### Computed formation energy and minimum direct gap for a set of crystals of space group R3 that contain oxygen

For 17 crystals of space group R3 that contain oxygen, the formation energy and minimum direct gap were calculated with LDA using Quantum ESPRESSO 7.5. The results are given in the table below. The mean atomic mass was not calculated but followed directly from the formula of each crystal.

<table>
<tr><th>crystal</th><th>formation energy (eV/atom)</th><th>mean atomic mass (u)</th><th>minimum direct gap (eV)</th></tr>
<tr><td>SrSc2TiO6</td><td>−3.6508</td><td>32</td><td>3.503</td></tr>
<tr><td>Sc2AlGaO6</td><td>−3.3421</td><td>28</td><td>4.534</td></tr>
<tr><td>Sc2TiGeO6</td><td>−3.1911</td><td>31</td><td>1.734</td></tr>
<tr><td>Sc2GaInO6</td><td>−2.9552</td><td>37</td><td>3.609</td></tr>
<tr><td>KLiTaNbO6</td><td>−2.9323</td><td>42</td><td>2.800</td></tr>
<tr><td>Mg2TiGeO6</td><td>−2.9042</td><td>27</td><td>3.368</td></tr>
<tr><td>NaLiTaNbO6</td><td>−2.8918</td><td>40</td><td>3.269</td></tr>
<tr><td>Li2TaVO6</td><td>−2.8110</td><td>34</td><td>2.445</td></tr>
<tr><td>LiTaNbAgO6</td><td>−2.5858</td><td>48</td><td>1.969</td></tr>
<tr><td>ScGa2InO6</td><td>−2.5252</td><td>40</td><td>3.221</td></tr>
<tr><td>Li2TaSbO6</td><td>−2.5024</td><td>41</td><td>3.617</td></tr>
<tr><td>ScIn3O6</td><td>−2.3955</td><td>49</td><td>2.373</td></tr>
<tr><td>Li2NbSbO6</td><td>−2.3830</td><td>32</td><td>3.103</td></tr>
<tr><td>Ga3InO6</td><td>−2.1055</td><td>42</td><td>2.511</td></tr>
<tr><td>Li2NbBiO6</td><td>−2.1009</td><td>41</td><td>1.663</td></tr>
<tr><td>CsHgAs3O6</td><td>−1.2888</td><td>59</td><td>1.889</td></tr>
<tr><td>KHgAs3O6</td><td>−1.2730</td><td>51</td><td>1.747</td></tr>
</table>

- In most cases, a higher mean atomic mass was accompanied by a higher formation energy.
- An exception was KLiTaNbO6, whose mean atomic mass of 42 u exceeded the 32 u of Li2NbSbO6, while its formation energy of −2.9323 eV/atom was lower than the −2.3830 eV/atom of Li2NbSbO6.
- Averaged over the 3 crystals that contain titanium, the formation energy was −3.2487 eV/atom, whereas the average over the rest was −2.4352 eV/atom.

Not all of the crystals considered here are known to be accessible in practice, since some exist only on paper, and calculations of this kind do not settle the question.